VASP was used with rev-vdW-DF2 for all entries. The table holds density, band gap and mean nearest-neighbour distance. It covers 10 crystals of space group Cm that contain nitrogen.

```
crystal    density (g/cm³)  band gap (eV)  mean nearest-neighbour distance (Å)
Ta2W4C5N             15.15           0.00                                 2.20
AlIn3B2N6             5.41           0.00                                 1.75
WMoN3F3               5.03           0.00                                 1.86
InB3P2N2              4.36           0.00                                 1.78
InB4As2N3             4.19           0.00                                 1.62
AlB4As2N3             3.29           0.51                                 1.60
InB5P2N4              3.24           0.00                                 1.59
GaB2PN2               3.22           1.02                                 1.55
AlB4SbN4              3.00           0.00                                 1.55
AlB4AsN4              2.79           0.00                                 1.52
```

Among these crystals, Ta2W4C5N has the largest mean nearest-neighbour distance. AlB4AsN4 has the smallest one. The density and the mean nearest-neighbour distance tend to rise together. A higher density usually comes with a larger mean nearest-neighbour distance. Some crystals may not follow. AlIn3B2N6 and WMoN3F3 break this trend. AlIn3B2N6 has the higher density of the two, 5.41 g/cm³ against 5.03 g/cm³. Yet its mean nearest-neighbour distance is smaller: 1.75 Å against 1.86 Å. These calculations do not show whether every crystal here can be made. Some exist only on paper.